### Table of densities of states near the Fermi level for crystals of space group P2/m

This table gives densities of states near the Fermi level for 10 crystals of space group P2/m. None of these values are measured. They come from LDA calculations carried out in SIESTA 5.4.2. Structural relaxation was done beforehand with PBE+D3(BJ). The mean atomic mass is included for reference. It is fixed by the formula, not computed.

```
crystal     DOS within 0.2 eV of the Fermi level (states/eV per atom)  mean atomic mass (u)
NbPtTe2Se2                                                      0.734                 116.9
NbGaP2I2                                                        0.545                  79.7
ZrTaTe4                                                         0.539                 130.4
HfVS4                                                           0.535                  59.6
HfTaTe4                                                         0.515                 145.0
ZrSnTe4                                                         0.483                 120.1
NbBiP2I2                                                        0.471                 102.9
HfTaSe4                                                         0.355                 112.6
HfTaSe2S2                                                       0.347                  96.9
TiSnSe4                                                         0.307                  80.4
```

- The density of states near the Fermi level ranges from 0.307 states/eV per atom for TiSnSe4 to 0.734 states/eV per atom for NbPtTe2Se2.
- The density of states near the Fermi level and the mean atomic mass do not appear to be related in any clear way for these crystals.
- Of the crystals in the table, 3 contain niobium. Their mean density of states near the Fermi level is 0.583 states/eV per atom, while the others average 0.440 states/eV per atom.